## Calculated mean nearest-neighbour distance and density for crystals of space group P3m1

Calculated with MACE-MPA-0+D3(BJ) in MACE, the mean nearest-neighbour distance and density of 10 crystals of space group P3m1 are collected in the table below.

```
crystal    mean nearest-neighbour distance (Å)  density (g/cm³)
GaInSeS                                  2.515             4.74
Al4TeSe2S                                2.464             3.50
La2LuYO6                                 2.298             7.24
Ga2InP3                                  2.409             4.33
W3MoSe2S6                                2.430             7.46
La5AlO9                                  2.305             6.39
Mg2TeSe                                  2.622             3.59
ZnCdO2                                   2.034             6.11
MgBeO2                                   1.719             2.87
Hf2TiSnO8                                1.888             3.14
```

Of all entries, W3MoSe2S6 reaches the highest density (7.46 g/cm³) and MgBeO2 the lowest (2.87 g/cm³). In this table, the mean nearest-neighbour distance and the density show no clear relation. For Ga2InP3, the mean nearest-neighbour distance is 2.409 Å and the density 4.33 g/cm³. For W3MoSe2S6, these are 2.430 Å and 7.46 g/cm³, close in the first but not in the second.